# Point defects in crystals that contain titanium with their calculated change in volume per atom, substitution energy and distance to the site's neighbours

For each of 12 point defects in crystals that contain titanium, the table shows the change in volume per atom, substitution energy and distance to the site's neighbours. These figures were computed with PET-OMAD-S, using UPET.

| crystal | crystal structure | defect | change in volume (%) | substitution energy (eV) | mean distance to neighbours (Å) |
|---|---|---|---|---|---|
| Ti2Pd3Si2 | R3m | Hf-doped, cell of 28 atoms | 0.89 | −0.227 | 2.893 |
| TiWSi4 | F222 | Hf-doped, cell of 36 atoms | 1.16 | 0.522 | 2.830 |
| Ti3TaSi4 | Pmmm | Sc-doped, cell of 32 atoms | 1.04 | 0.295 | 2.824 |
| Ti6AuIr | Pm-3 | Pd-doped, cell of 32 atoms | −0.31 | 0.144 | 2.795 |
| Ti3VSi8 | C222 | Hf-doped, cell of 24 atoms | 1.97 | 0.366 | 2.723 |
| TiTa2Si2 | P4/mbm | Sb-doped, cell of 30 atoms | 2.16 | 2.396 | 2.709 |
| TiAlRu2 | Heusler | Pt-doped, cell of 32 atoms | 0.30 | −1.320 | 2.651 |
| Sr2TiRuO6 | P4/mmm | Sc-doped, cell of 40 atoms | −1.08 | 1.011 | 2.630 |
| TiSi | Pnma | Ge-doped, cell of 32 atoms | 0.45 | 0.391 | 2.588 |
| TiMoN2 | P-6m2 | Sn-doped, cell of 36 atoms | 2.61 | 5.936 | 2.283 |
| TiNbCN | P4/mmm | Pb-doped, cell of 32 atoms | 2.56 | 7.634 | 2.266 |
| ZrTi2N3 | P-3m1 | Nb-doped, cell of 24 atoms | −1.08 | 1.302 | 2.220 |

Where the substitution energy is higher, the distance to the site's neighbours is mostly smaller. Compare Hf-doped TiWSi4 with Pt-doped TiAlRu2. With 0.522 eV against −1.320 eV, Hf-doped TiWSi4 has the higher substitution energy. Its distance to the site's neighbours, however, is larger, at 2.830 Å against 2.651 Å. Pb-doped TiNbCN has the highest substitution energy in the table, 7.634 eV. The lowest substitution energy belongs to Pt-doped TiAlRu2, at −1.320 eV. The defects are neutral. Their energies are for atoms exchanged with the pure elements.